### Lattice parameter b and linear thermal expansion coefficient at 300 K for a set of crystals of space group Pnnm

Below are the lattice parameter b and linear thermal expansion coefficient at 300 K of 9 crystals of space group Pnnm. All values come from PET-OMAD-S calculations run in UPET.

```
crystal   b (Å)  linear thermal expansion at 300 K (×10⁻⁶/K)
RuP2     5.8679                                         4.79
FeP2     5.5811                                         5.57
OsS2     5.6068                                         6.30
FeAs2    5.9181                                         7.45
RuAs2    6.1776                                         8.18
FeSe2    5.6900                                         9.14
FeTe2    6.1897                                         9.58
CaI2     7.4729                                        21.21
CdCl2    6.3350                                        25.02
```

In general, the lattice parameter b is larger where the linear thermal expansion coefficient at 300 K is larger, with some exceptions. Against this trend, OsS2 has a larger linear thermal expansion coefficient at 300 K than RuP2 (6.30 ×10⁻⁶/K and 4.79 ×10⁻⁶/K), but its lattice parameter b of 5.6068 Å is smaller than the 5.8679 Å of RuP2.

Another exception concerns FeSe2 and FeAs2. With 9.14 ×10⁻⁶/K against 7.45 ×10⁻⁶/K, FeSe2 has the larger linear thermal expansion coefficient at 300 K of the two, but its lattice parameter b (5.6900 Å) is smaller than that of FeAs2 (5.9181 Å). Among these crystals, CdCl2 has the largest linear thermal expansion coefficient at 300 K (25.02 ×10⁻⁶/K) and RuP2 the smallest (4.79 ×10⁻⁶/K).